Calculated density of states near the Fermi level and Fermi velocity for crystals of two elements

Below are calculated density of states near the Fermi level and Fermi velocity for 13 crystals of two elements. Method: LAK, program: VASP. Structures: relaxed earlier with PBEsol, then used as they were. Mean atomic mass is listed for reference. It follows from the formula.

```
crystal,DOS within 0.2 eV of the Fermi level (states/eV per atom),mean Fermi velocity (×10⁵ m/s),mean atomic mass (u)
MoC (NiAs type),0.35,3.89,53.98
TiMo (R-3m),1.06,4.41,71.91
InS (NiAs type),0.32,6.70,73.44
CoPd (R-3m),0.96,3.98,82.68
NiRh2 (I4/mmm),1.47,3.99,88.17
ZrNb3 (Cmmm),1.44,3.85,92.49
TaC (rock salt),0.29,10.50,96.48
Zr2Ag (I4/mmm),0.52,4.50,96.77
Zn3Au (Cu3Au type),0.22,14.16,98.28
TaAl (C2/m),0.46,4.64,103.97
AlW (Cmcm),0.54,4.15,105.41
TiAu (WC type),0.51,2.67,122.42
SrPb (Cmcm),0.40,4.62,147.41
```

There is a rough inverse trend. A higher density of states near the Fermi level usually comes with a lower Fermi velocity. Compare TiMo and MoC: TiMo has a density of states near the Fermi level of 1.06 states/eV per atom and MoC one of 0.35 states/eV per atom, so TiMo has the higher density of states near the Fermi level. Its Fermi velocity is higher, though: 4.41 ×10⁵ m/s for TiMo, 3.89 ×10⁵ m/s for MoC. The Fermi velocity runs from 2.67 ×10⁵ m/s for TiAu up to 14.16 ×10⁵ m/s for Zn3Au.